Crystals of space group I-4m2: calculated minimum direct gap and refractive index

Using Quantum ESPRESSO 7.5 at the PBEsol level, we have calculated the minimum direct gap and refractive index of 16 crystals of space group I-4m2. The results are collected in the table below. The mean atomic mass listed in the table is obtained from the composition alone and not from the calculations.

<table>
<tr><th>crystal</th><th>minimum direct gap (eV)</th><th>long-wavelength refractive index</th><th>mean atomic mass (u)</th></tr>
<tr><td>Al3AsP2</td><td>1.7</td><td>2.96</td><td>36.30</td></tr>
<tr><td>ZrTiO4</td><td>2.5</td><td>2.36</td><td>33.85</td></tr>
<tr><td>Sc2AlN3</td><td>2.4</td><td>2.50</td><td>26.49</td></tr>
<tr><td>AlGa2N3</td><td>2.4</td><td>2.33</td><td>34.74</td></tr>
<tr><td>ScAl2N3</td><td>2.4</td><td>2.36</td><td>23.49</td></tr>
<tr><td>Al3As2P</td><td>1.7</td><td>3.03</td><td>43.63</td></tr>
<tr><td>ZrHfO4</td><td>4.3</td><td>2.06</td><td>55.62</td></tr>
<tr><td>ZrHfSi2O8</td><td>5.2</td><td>2.01</td><td>37.82</td></tr>
<tr><td>ZrGeO4</td><td>3.4</td><td>2.10</td><td>37.98</td></tr>
<tr><td>GeSnO4</td><td>1.9</td><td>2.05</td><td>42.56</td></tr>
<tr><td>HfTiO4</td><td>2.5</td><td>2.31</td><td>48.39</td></tr>
<tr><td>Sc2AlInN4</td><td>1.5</td><td>2.93</td><td>35.97</td></tr>
<tr><td>ZrBN2Cl</td><td>2.8</td><td>2.57</td><td>33.10</td></tr>
<tr><td>B3PN2</td><td>1.5</td><td>2.82</td><td>15.24</td></tr>
<tr><td>HfBN2Cl</td><td>3.2</td><td>2.45</td><td>50.55</td></tr>
<tr><td>Hf2TiSiO8</td><td>3.8</td><td>2.11</td><td>46.74</td></tr>
</table>

A higher refractive index is, for the most part, accompanied by a smaller minimum direct gap. One exception is HfBN2Cl relative to GeSnO4. The refractive index is 2.45 for HfBN2Cl and 2.05 for GeSnO4, but the minimum direct gap of HfBN2Cl, 3.2 eV, is larger than the 1.9 eV of GeSnO4. The 3 crystals that contain phosphorus have a mean refractive index of 2.94, compared with 2.32 for the remainder. The refractive index of ZrHfO4 (2.06) is very close to that of GeSnO4 (2.05), whereas their minimum direct gaps are distinctly different, at 4.3 eV and 1.9 eV respectively.